Computed values of layer spacing and minimum direct gap for sheets that contain sulfur

This entry records calculated layer spacing and minimum direct gap for 10 sheets that contain sulfur. All values were obtained with PBE+D3(BJ) as implemented in GPAW.

| crystal | form | layer spacing (Å) | minimum direct gap (eV) |
|---|---|---|---|
| AlInS3 | 2 layers | 8.953 | 1.770 |
| Ga2SeS | parallel, S over a hollow | 7.848 | 1.716 |
| ZrS2 | turned 180°, S over a deeper S | 5.817 | 1.625 |
| GeS2 | 2 layers | 5.454 | 1.502 |
| PtS2 | parallel, S over Pt | 5.371 | 1.431 |
| GaInSeS | turned 180°, Se over S | 8.724 | 1.218 |
| WSeS | turned 180°, Se over W | 6.246 | 1.197 |
| Zr2HfS6 | 2 layers | 5.759 | 1.179 |
| SnSeS | turned 180°, S over Se | 6.767 | 1.024 |
| ZrHfSeS5 | 2 layers | 9.065 | 0.870 |

Comparing the minimum direct gap with the layer spacing across the table reveals no clear pattern. The mean layer spacing is 7.730 Å among the 5 crystals that contain selenium and 6.271 Å among those that do not.